Calculated lattice parameter a, bulk modulus and minimum direct gap of crystals of space group P6_3/mmc that contain nitrogen

The following table contains calculated lattice parameter a, bulk modulus and minimum direct gap for 7 crystals of space group P6_3/mmc that contain nitrogen. The calculations were done with PBEsol in the unnamed plane-wave code.

```
crystal  a (Å)  bulk modulus (GPa)  minimum direct gap (eV)
ZnMoN2    2.89                 276                      1.5
ZnWN2     2.89                 286                      1.6
MgWN2     2.90                 273                      1.7
AlN       3.30                 214                      3.3
Hf2SN2    3.56                 180                      1.9
ScN       3.69                 171                      1.1
YN        3.99                 139                      0.9
```

Looking at the bulk moduli and lattice parameters a together, a higher bulk modulus is mostly accompanied by a smaller lattice parameter a.